# Density of states near the Fermi level, defect formation energy and maximum shift of a host atom, computed for point defects in crystals that contain niobium

So what's in the table: 14 point defects in crystals that contain niobium, with density of states near the Fermi level, defect formation energy and maximum shift of a host atom for each, worked out using r2SCAN in the unnamed plane-wave code.

```
crystal     crystal structure                                                                               defect  DOS within 0.4 eV of the Fermi level (states/eV per atom)  defect formation energy (eV)  max. shift of a host atom (Å)
Sr3NbAl2O9              P-3m1                                                  Nb-on-Al antisite, cell of 45 atoms                                                       0.24                          -3.8                           0.13
Ta4Nb4CN3                P3m1                                                     N interstitial, cell of 49 atoms                                                       0.42                          -1.6                           0.14
TiNbAl6                  C2/m                                                     H interstitial, cell of 25 atoms                                                       0.24                           0.2                           0.07
Ba2TiNbO6              P4/mmm                                                     H interstitial, cell of 31 atoms                                                       0.25                           1.5                           0.14
Nb5C2N3                    Cm                                                     C interstitial, cell of 31 atoms                                                       0.26                           1.9                           0.16
TaNb3C3                   R3m  C vacancy (site 1 of 3), +1.5% biaxial strain in the (0001) plane, cell of 27 atoms                                                       0.43                           2.0                           0.08
ZrNbN2                  P-6m2                                                         Nb vacancy, cell of 35 atoms                                                       0.36                           3.4                           0.15
Ta5NbN6                    Pm                                            N vacancy (site 6 of 6), cell of 23 atoms                                                       0.21                           3.6                           0.08
TaNb3VN5                 P3m1                                           Nb vacancy (site 3 of 3), cell of 39 atoms                                                       0.22                           4.0                           0.16
Nb2W3                    Fmmm                                            W vacancy (8-fold site), cell of 34 atoms                                                       0.62                           4.2                           0.07
Nb8As3P5                   Cm                                     P-on-Nb antisite (site 7 of 8), cell of 32 atoms                                                       0.35                           4.6                           0.12
HfTa2NbC4                C2/m                                                         Ta vacancy, cell of 31 atoms                                                       0.23                           4.9                           0.13
TaNbP2                   Imm2                                                         Nb vacancy, cell of 31 atoms                                                       0.41                           4.9                           0.04
Hf5NbC6                 P-3m1                                           Hf vacancy (site 3 of 3), cell of 47 atoms                                                       0.19                           8.4                           0.10
```

Of all the crystals listed, the W vacancy in Nb2W3 comes out with the highest density of states near the Fermi level, 0.62 states/eV per atom, while the Hf vacancy in Hf5NbC6 has the lowest, 0.19 states/eV per atom. As far as this table goes, density of states near the Fermi level and maximum shift of a host atom look unrelated. We treat the defects as neutral, with energies for atoms exchanged with the pure elements.